**Calculated birefringence, minimum direct gap and refractive index for crystals that contain lead**

Each row of the table is one of 6 crystals that contain lead, and the columns give the birefringence, minimum direct gap and refractive index. All values come from calculations with LDA, run in VASP.

| crystal | structure | birefringence, extraordinary less ordinary index | minimum direct gap (eV) | long-wavelength refractive index |
|---|---|---|---|---|
| SnPbBi2O6 | R3 | -0.1039 | 2.24 | 2.62 |
| TiSnPb2O6 | I4/m | 0.0112 | 2.31 | 2.67 |
| ZrTiPb2O6 | I4mm | -0.0571 | 2.46 | 2.64 |
| PbZrO3 | P4mm | -0.0746 | 2.55 | 2.49 |
| PbClF | half-Heusler | 0.0000 | 3.98 | 2.06 |
| PbF2 | fluorite | 0.0000 | 4.37 | 1.86 |

The largest minimum direct gap in the table belongs to PbF2, at 4.37 eV. The smallest belongs to SnPbBi2O6, at 2.24 eV. Looking at the minimum direct gap and the refractive index side by side, one tends to fall as the other rises. TiSnPb2O6 and SnPbBi2O6 go against this tendency. The minimum direct gap of TiSnPb2O6 (2.31 eV) is larger than that of SnPbBi2O6 (2.24 eV), yet its refractive index (2.67) is higher than the refractive index of SnPbBi2O6 (2.62).